Table of distance to the site's neighbours and change in volume per atom for point defects in crystals that contain tellurium

The table lists the distance to the site's neighbours and change in volume per atom of 10 point defects in crystals that contain tellurium, calculated with PET-OMat-S in UPET 0.3.1.

```
crystal,crystal structure,defect,mean distance to neighbours (Å),change in volume (%)
InPbTe2,R-3m,25% Cl,3.256,1.95
NaAuTe,P6_3/mmc,"Pb-doped, cell of 24 atoms",3.078,3.11
CrFeTe2,P3m1,11.1% In,2.959,3.85
Cd3Te2Se,Imm2,"Bi-doped, cell of 30 atoms",2.854,2.05
AlAgTe2,I-42d,"Hg-doped, cell of 32 atoms",2.840,1.12
MgPbTeSe,R3m,"Al-doped, cell of 28 atoms",2.813,-1.47
MgHgTeSe,R3m,14.3% In,2.776,0.45
CrNiTe2,P-3m1,16.7% Sb,2.709,-1.11
GaFe2AgTe4,I-42m,"Rh-doped, cell of 32 atoms",2.594,-1.15
FeTe2,Pnnm,"As-doped, cell of 24 atoms",2.460,-1.76
```

The distance to the site's neighbours and the change in volume per atom tend to rise together: a larger distance to the site's neighbours usually comes with a larger change in volume per atom. InPbTe2 with 25% Cl and CrFeTe2 with 11.1% In run against this tendency. The distance to the site's neighbours is 3.256 Å for InPbTe2 with 25% Cl and 2.959 Å for CrFeTe2 with 11.1% In, but the change in volume per atom of InPbTe2 with 25% Cl, 1.95 %, is smaller than that of CrFeTe2 with 11.1% In, 3.85 %.

Another case is Al-doped MgPbTeSe, whose distance to the site's neighbours (2.813 Å) is larger than that of CrNiTe2 with 16.7% Sb (2.709 Å), while its change in volume per atom (-1.47 %) is smaller than that of CrNiTe2 with 16.7% Sb (-1.11 %). Crystals that contain iron, 3 in this table, reach a mean distance to the site's neighbours of 2.671 Å. The remaining crystals have a mean of 2.904 Å. Of the crystals listed, InPbTe2 with 25% Cl has the largest distance to the site's neighbours (3.256 Å) and As-doped FeTe2 the smallest (2.460 Å).